Calculated with HISS in the unnamed plane-wave code: volume per atom and density for 17 crystals that contain nickel. The mean atomic mass column comes from the formula, not from the calculations.

```
crystal,structure,mean atomic mass (u),volume per atom (Å³),density (g/cm³)
BaNiS3,P6_3/mmc,58.44,21.465,4.52
NiCuAg2Sn4,C2/m,101.60,20.272,8.32
NiCuAu2Sn4,C2/m,123.88,19.830,10.37
NiTe,NiAs type,93.15,17.688,8.74
Ni4AgSn2Sb,I4/mmm,87.73,16.820,8.66
Al2NiS4,C2/m,34.41,16.615,3.44
NiGe2,fluorite,67.98,14.966,7.54
NiSe,rock salt,68.83,14.824,7.71
TiNiGe,half-Heusler,59.73,14.459,6.86
NiSiGe,P4/nmm,53.14,13.784,6.40
NiS,rock salt,45.38,12.726,5.92
AlNi,CsCl type,42.84,11.624,6.12
Lu2NiO4,I4/mmm,67.52,11.466,9.78
CoNi,CsCl type,58.81,11.446,8.53
Li3CoNi5Ge3,Imm2,49.26,10.771,7.59
NiWO4,P2/c,51.09,10.578,8.02
Li3Co4Ni2Ge3,Imm2,49.32,10.416,7.86
```

- NiCuAu2Sn4 has the highest density at 10.37 g/cm³. Al2NiS4 has the lowest density at 3.44 g/cm³.
- On the whole, mean atomic mass follows density: the higher the density, the higher the mean atomic mass, with exceptions.
- One exception: the density of Lu2NiO4 is higher than that of NiCuAg2Sn4, 9.78 g/cm³ against 8.32 g/cm³, yet its mean atomic mass, 67.52 u, is lower than 101.60 u.
- NiCuAg2Sn4 has the heavier atoms but is less dense than Lu2NiO4, because its atoms take up more room (20.272 Å³ per atom against 11.466 Å³).
- Crystals that contain sulfur (3 of them) average 4.63 g/cm³ in density. The others average 8.04 g/cm³.